Calculated density and volume per atom (method PET-OMat-S, code UPET) are tabulated for 14 crystals that contain tantalum. Mean atomic masses are taken from the chemical formula, not calculated.

```
crystal     structure  mean atomic mass (u)  density (g/cm³)  volume per atom (Å³)
TaSi3C4            Cm                    39             5.94                 10.95
LiLaTa2O7       I-4m2                    56             6.69                 13.97
Ta2VSi6          C222                    65             7.60                 14.12
TiTa3NbC5         R3m                    74            11.14                 11.08
Ta2VC3            P-6                    75            10.97                 11.33
TiTa7C8          Pmmm                    88            13.17                 11.12
TiTaW2Si4        Pmm2                    89             9.64                 15.27
Ta5N6        P6_3/mcm                    90            13.38                 11.15
ZrHfTa2Si4       Pmm2                    93             9.04                 17.07
TaW3CN3          P3m1                    98            15.45                 10.56
Ta2V3Mo3         Pmm2                   100            10.74                 15.52
Ta2N            P-31m                   125            15.43                 13.48
TaNbW            P3m1                   153            14.05                 18.04
Ta2RuW         P4/mmm                   162            16.25                 16.53
```

Across the table, density and mean atomic mass largely rise together. Compare TiTa3NbC5 and ZrHfTa2Si4: density 11.14 g/cm³ and 9.04 g/cm³, mean atomic mass 74 u and 93 u. Despite the higher density, TiTa3NbC5 has the lower mean atomic mass. ZrHfTa2Si4 has the heavier atoms but is the less dense of the two, because they take up more room: 17.07 Å³ per atom against 11.08 Å³ for TiTa3NbC5. Likewise, TiTa7C8 has a higher density than Ta2V3Mo3 (13.17 g/cm³ vs. 10.74 g/cm³) but the lower mean atomic mass of the two (88 u vs. 100 u). Volume per atom: 15.52 Å³ for Ta2V3Mo3, 11.12 Å³ for TiTa7C8. This difference is large enough that Ta2V3Mo3 is less dense even though its atoms are heavier. The highest density belongs to Ta2RuW and the lowest density to TaSi3C4. The mean density is 8.05 g/cm³ for the 4 crystals that contain silicon and 12.73 g/cm³ for all others.